# Films with (0001) faces: maximum atomic spin moment and density of states near the Fermi level

We calculated the maximum atomic spin moment and density of states near the Fermi level of 7 films with (0001) faces with LDA in SIESTA 5.4.2, and the table summarizes the results.

```
crystal                            film  max. spin moment of an atom (μB)  DOS within 0.2 eV of the Fermi level (states/eV per atom)
Zr2Ti9Sn(0001)   7 Å, Zr at the surface                               0.0                                                        2.2
Ti9SnPb2(0001)   7 Å, Pb at the surface                               0.0                                                        2.0
Ti9In2Sn(0001)   7 Å, In at the surface                               0.6                                                        1.7
Mg3Ni2O5(0001)  11 Å, Ni at the surface                               1.4                                                        0.6
Co3Ni2(0001)    10 Å, Ni at the surface                               1.6                                                        1.2
Co(0001)        10 Å, Co at the surface                               1.6                                                        1.0
Co3Pd2(0001)    10 Å, Pd at the surface                               1.7                                                        1.1
```

The 3 crystals that contain titanium have a mean maximum atomic spin moment of 0.2 μB, compared with 1.6 μB for the others. Crystals with a larger maximum atomic spin moment mostly have a lower density of states near the Fermi level, though this is a tendency and not a strict rule. Co3Pd2(0001) and Mg3Ni2O5(0001) go against this trend. Co3Pd2(0001) has the larger maximum atomic spin moment of the two (1.7 μB against 1.4 μB), yet its density of states near the Fermi level (1.1 states/eV per atom) is higher than that of Mg3Ni2O5(0001) (0.6 states/eV per atom).